## Density and bulk modulus computed for crystals of space group Cmmm that contain oxygen

For 11 crystals of space group Cmmm that contain oxygen, density and bulk modulus were calculated with PET-OMat-S using UPET and are tabulated below.

| crystal | density (g/cm³) | bulk modulus (GPa) |
|---|---|---|
| TaIr3O8 | 10.83 | 249.98 |
| Ta3WO8 | 9.66 | 218.58 |
| Ta3RuO8 | 9.06 | 229.25 |
| La3Al2FeO9 | 6.63 | 163.06 |
| Nb3WO8 | 6.60 | 217.59 |
| SnSiO4 | 5.71 | 217.51 |
| NbCrO4 | 5.08 | 195.80 |
| ReW2S6O3 | 4.82 | 92.08 |
| MoTe2O9 | 4.57 | 138.49 |
| MoSe2O9 | 4.10 | 120.52 |
| MoS2O9 | 3.59 | 152.20 |

On the whole, the bulk modulus is higher where the density is higher. The trend does not hold for ReW2S6O3 and MoS2O9. ReW2S6O3 has the higher density, 4.82 g/cm³ against 3.59 g/cm³, but its bulk modulus is lower, 92.08 GPa against 152.20 GPa.